# Table of volume per atom and density for crystals that contain oxygen

Listed below are 8 crystals that contain oxygen. Their volume per atom and density were calculated in VASP 6.6.1 with PBE. Mean atomic mass follows from the formula, not from the calculations.

```
crystal           volume per atom (Å³)  density (g/cm³)  mean atomic mass (u)
HfSnO4 (P2/m)                    12.66            7.896                    60
SiO2 (Pbcn)                       7.89            4.217                    20
In6O (P-62m)                     25.76            6.491                   101
GeSn2O3 (Pmn2_1)                 18.19            5.448                    60
MgZn5O6 (P4/mmm)                 10.10            6.127                    37
NdAgO4 (F-43m)                   11.90            7.352                    53
KNb3O (P4/mmm)                   17.99            6.162                    67
CdPbO2 (P-3m1)                   16.08            9.077                    88
```

In6O tops the table in volume per atom with 25.76 Å³, and SiO2 comes last with 7.89 Å³. Crystals with a higher mean atomic mass mostly have a larger volume per atom. CdPbO2 and GeSn2O3 go against this. CdPbO2 has the higher mean atomic mass (88 u against 60 u) but a smaller volume per atom (16.08 Å³ against 18.19 Å³).